## Calculated shear modulus, transverse speed of sound, formation energy and mean nearest-neighbour distance for crystals that contain nickel

The shear modulus, transverse speed of sound, formation energy and mean nearest-neighbour distance of 10 crystals that contain nickel are tabulated below. I obtained them from calculations with PBEsol, carried out in the unnamed plane-wave code.

| crystal | structure | shear modulus (GPa) | transverse speed of sound (km/s) | formation energy (eV/atom) | mean nearest-neighbour distance (Å) |
|---|---|---|---|---|---|
| GaNi4Ge3 | Im-3m | 24.8 | 1.68 | -0.1945 | 2.5215 |
| In2Ni3Ag | P6/mmm | 41.3 | 2.18 | 0.0405 | 2.5836 |
| MgNi2Sn | Heusler | 53.2 | 2.64 | -0.2962 | 2.6382 |
| NiGe | NiAs type | 53.5 | 2.58 | -0.3338 | 2.4054 |
| Al3Ni4Ge | Im-3m | 66.2 | 3.11 | -0.5558 | 2.4825 |
| Ti4NiPt3Ge4 | P-43m | 69.9 | 2.73 | -0.8464 | 2.4813 |
| NiPdSiGe | Pmc2_1 | 73.9 | 3.04 | -0.5046 | 2.3567 |
| Al4Ni3Ru | Im-3m | 79.1 | 3.46 | -0.6805 | 2.5071 |
| Al6Ni3PtRu2 | P4/mmm | 88.4 | 3.32 | -0.7233 | 2.5240 |
| TaNiGe | P6_3mc | 93.3 | 2.76 | -0.4064 | 2.4583 |

Sorting the table by transverse speed of sound puts most crystals in a similar order by shear modulus, so a higher transverse speed of sound usually means a higher shear modulus. Not every crystal fits. Compared with TaNiGe, Al3Ni4Ge has a higher transverse speed of sound (3.11 km/s versus 2.76 km/s) but a lower shear modulus (66.2 GPa versus 93.3 GPa).

Mean transverse speed of sound: 3.30 km/s for the 3 crystals that contain aluminium, 2.52 km/s for the others. Al4Ni3Ru has the highest transverse speed of sound in the table, at 3.46 km/s, and GaNi4Ge3 the lowest transverse speed of sound, at 1.68 km/s.